**Point defects in crystals that contain copper: distance to the site's neighbours and change in volume per atom**

This screening covers 16 point defects in crystals that contain copper. For each crystal, the distance to the site's neighbours and change in volume per atom were computed at the CHGNet 0.3.0 level using the chgnet package.

| crystal | crystal structure | defect | mean distance to neighbours (Å) | change in volume (%) |
|---|---|---|---|---|
| CuO | P6_3mc | B-doped, cell of 36 atoms | 1.497 | -2.6 |
| AlInCu2O4 | P-6m2 | 12.5% N | 1.939 | 1.1 |
| MgZrCu2C2 | P4/mmm | 25% N | 1.960 | -1.4 |
| SrCu2O3 | Cmmm | 16.7% F | 2.141 | 2.1 |
| Cu2SiS3 | Cmc2_1 | Zn-doped, cell of 36 atoms | 2.380 | 0.8 |
| NiCu | CsCl type | 12.5% Ge | 2.426 | 1.0 |
| CuAgHgSnS4 | I-4 | Mn-doped, cell of 64 atoms | 2.429 | 0.7 |
| Fe2Co3Cu3 | P-4m2 | 8.33% Ni | 2.528 | 0.0 |
| Cu3Pt | Cu3Au type | 11.1% Fe | 2.602 | -0.8 |
| Cu3Ge | P-6m2 | 3.7% Fe | 2.646 | 0.3 |
| ZnCu4 | I4/m | 25% Au | 2.649 | 2.2 |
| MgAl2Cu | Cmcm | 12.5% Li | 2.667 | 1.0 |
| CuPd | CsCl type | 12.5% Pt | 2.685 | 2.0 |
| CuAuSn8 | C222 | Mn-doped, cell of 40 atoms | 2.750 | -1.2 |
| Ti2Al3Cu | Cm | 8.33% Zn | 2.788 | -0.3 |
| Ni4CuAgSn2 | R-3m | 6.25% Mn | 2.889 | 1.0 |

The change in volume per atom of ZnCu4 with 25% Au is the largest in this set, at 2.2 %. At the other end, B-doped CuO has a change in volume per atom of -2.6 %. No clear trend links the change in volume per atom to the distance to the site's neighbours here.